Table of lattice parameter a and formation energy for crystals of space group P3m1 that contain sulfur

Each of the 9 crystals of space group P3m1 that contain sulfur in this table has its lattice parameter a and formation energy given, calculated with rev-vdW-DF2 in VASP 6.6.1.

| crystal | a (Å) | formation energy (eV/atom) |
|---|---|---|
| Re2Te3S | 3.47 | 0.10 |
| ReW3Se3S5 | 3.20 | -0.67 |
| Ga4Se3S | 3.74 | -0.60 |
| Ta2NbReS8 | 3.30 | -1.01 |
| Nb3MoSe6S2 | 3.38 | -0.89 |
| NbMoSeS3 | 3.28 | -1.03 |
| Zr4Te4SeS3 | 3.81 | -1.25 |
| GeSn4Se8S2 | 3.79 | -0.31 |
| ReMoTe3S | 3.48 | -0.14 |

The lattice parameter a ranges from 3.20 Å for ReW3Se3S5 up to 3.81 Å for Zr4Te4SeS3. Sorting by lattice parameter a does not bring the formation energy into any clear order. Zr4Te4SeS3 and GeSn4Se8S2 have nearly the same lattice parameter a, 3.81 Å and 3.79 Å, but clearly different formation energies: -1.25 eV/atom against -0.31 eV/atom.